**Point defects in crystals that contain molybdenum and their maximum shift of a host atom and outward shift of the neighbours**

For 9 point defects in crystals that contain molybdenum, we compute the maximum shift of a host atom and outward shift of the neighbours with PET-MAD-S 1.6, using UPET 0.3.1, and collect the results in the table below.

| crystal | crystal structure | defect | max. shift of a host atom (Å) | mean outward shift of neighbours (Å) |
|---|---|---|---|---|
| W2MoN3 | P-6m2 | W-on-Mo antisite, cell of 24 atoms | 0.04 | -0.018 |
| Zr2NbMoN4 | Pmm2 | Zr-on-Nb antisite, cell of 32 atoms | 0.04 | 0.033 |
| NbMoAs2 | P-3m1 | As-on-Nb antisite (site 1 of 2), cell of 32 atoms | 0.40 | 0.050 |
| V2RuMo | Heusler | Mo-on-Ru antisite, cell of 32 atoms | 0.02 | -0.019 |
| Ti3Al8Mo | Imm2 | Ti vacancy (site 1 of 3), cell of 23 atoms | 0.17 | -0.023 |
| Ti3MoSi4 | Pmmm | Ti vacancy (site 3 of 3), −1.5% biaxial strain in the (010) plane, cell of 31 atoms | 0.17 | -0.116 |
| MoP | WC type | Mo vacancy, +1.2% biaxial strain in the (0001) plane, cell of 35 atoms | 0.06 | -0.048 |
| W2Mo3 | C2/m | Mo vacancy (site 2 of 2), cell of 24 atoms | 0.04 | -0.019 |
| RhMo | R-3m | Rh-on-Mo antisite, −1% biaxial strain in the (0001) plane, cell of 32 atoms | 0.02 | -0.002 |

Of all the crystals here, the As-on-Nb antisite in NbMoAs2 shows the largest outward shift of the neighbours, at 0.050 Å, while the Ti vacancy in Ti3MoSi4 shows the smallest outward shift of the neighbours, at -0.116 Å. In this table, the outward shift of the neighbours and the maximum shift of a host atom show no clear relation.